**Calculated elastic constant C12, Young's modulus and maximum zone-centre phonon frequency without LO shift: crystals that contain tin**

Calculated elastic constant C12, Young's modulus and maximum zone-centre phonon frequency without LO shift are given here for 19 crystals that contain tin. The method is PET-MAD-S 1.6, and the program is UPET 0.3.1.

```
crystal	C12 (GPa)	Young's modulus (GPa)	max. phonon at Γ, no LO shift (cm⁻¹)
Ge5SnTeSe5 (P3m1)	20	50	212.43
K2SnI6 (Fm-3m)	10	13	162.31
TiSn3TeS7 (R3m)	27	65	330.18
Si4Ge5Sn (I-4m2)	32	104	399.30
Ge5SnN8 (R-3m)	119	375	822.11
NaCuSnN2 (P-4m2)	83	66	458.96
Si6GeSn (R3m)	49	114	477.66
NaSnBr2F (P4/mmm)	12	24	154.33
LiCdPdSn (F-43m)	69	77	310.46
LiAlSn (half-Heusler)	31	92	282.12
Si4Ge2SnC3 (R3m)	60	157	846.81
CdSnTeSe (P4/mmm)	47	66	107.95
GeSn (rock salt)	14	66	102.46
LaPt2Sn (P4/mmm)	99	36	145.38
CsSnI2Br (P4/mmm)	4	22	55.55
SnPb6S7 (R-3m)	32	71	242.67
In2AuSn2Sb (R3m)	39	38	135.01
Si2Ge2SnC (P3m1)	52	135	741.89
Ge3Sn3N8 (R3)	93	176	814.99
```

In most pairs of crystals, the one with the higher Young's modulus also has the higher maximum zone-centre phonon frequency without LO shift. One exception is GeSn. Its Young's modulus of 66 GPa exceeds the 13 GPa of K2SnI6. Its maximum zone-centre phonon frequency without LO shift, 102.46 cm⁻¹, is nevertheless lower than the 162.31 cm⁻¹ of K2SnI6.

The mean Young's modulus is 206 GPa for crystals that contain nitrogen. There are 3 of them. The remaining crystals average 71 GPa. The Young's modulus ranges from 13 GPa for K2SnI6 to 375 GPa for Ge5SnN8.